The table below lists the surface energy and band gap of 11 films that contain lead, calculated with PBEsol in VASP 6.6.1.

<table>
<tr><th>crystal</th><th>crystal structure</th><th>film</th><th>surface energy (J/m²)</th><th>band gap (eV)</th></tr>
<tr><td>PbCl2(110)</td><td>fluorite</td><td>9.8 Å</td><td>0.160</td><td>3.41</td></tr>
<tr><td>Pb5Te3Se2(010)</td><td>C2/m</td><td>6.3 Å</td><td>0.186</td><td>0.99</td></tr>
<tr><td>CdPbSeS(11-20)</td><td>R3m</td><td>8.0 Å</td><td>0.259</td><td>1.54</td></tr>
<tr><td>Pb4Se3S(110)</td><td>P4/mmm</td><td>15.1 Å</td><td>0.264</td><td>0.59</td></tr>
<tr><td>Pb4TeSe2S(100)</td><td>I4/mmm</td><td>9.2 Å</td><td>0.269</td><td>0.34</td></tr>
<tr><td>PbSnS2(010)</td><td>Amm2</td><td>4.1 Å</td><td>0.288</td><td>1.30</td></tr>
<tr><td>Pb3TeSe2(110)</td><td>P2/m</td><td>7.6 Å</td><td>0.414</td><td>0.69</td></tr>
<tr><td>Cd2Pb3Te4Se(11-20)</td><td>R-3m</td><td>6.6 Å</td><td>0.432</td><td>0.25</td></tr>
<tr><td>LiPb(110)</td><td>CsCl type</td><td>14.9 Å</td><td>0.548</td><td>0.00</td></tr>
<tr><td>WPb2(0001)</td><td>P6_222</td><td>7.6 Å</td><td>0.770</td><td>0.00</td></tr>
<tr><td>CdPtPb(110)</td><td>half-Heusler</td><td>9.2 Å</td><td>0.815</td><td>0.00</td></tr>
</table>

In most cases, the crystal with the higher surface energy has the smaller band gap. An example that does not fit is PbSnS2(010), whose surface energy (0.288 J/m²) is higher than that of Pb4Se3S(110) (0.264 J/m²), although its band gap (1.30 eV) is larger than that of Pb4Se3S(110) (0.59 eV). Likewise, Pb3TeSe2(110) has a higher surface energy than Pb4TeSe2S(100), at 0.414 J/m² compared with 0.269 J/m², and still its band gap is larger, with 0.69 eV for Pb3TeSe2(110) against 0.34 eV for Pb4TeSe2S(100).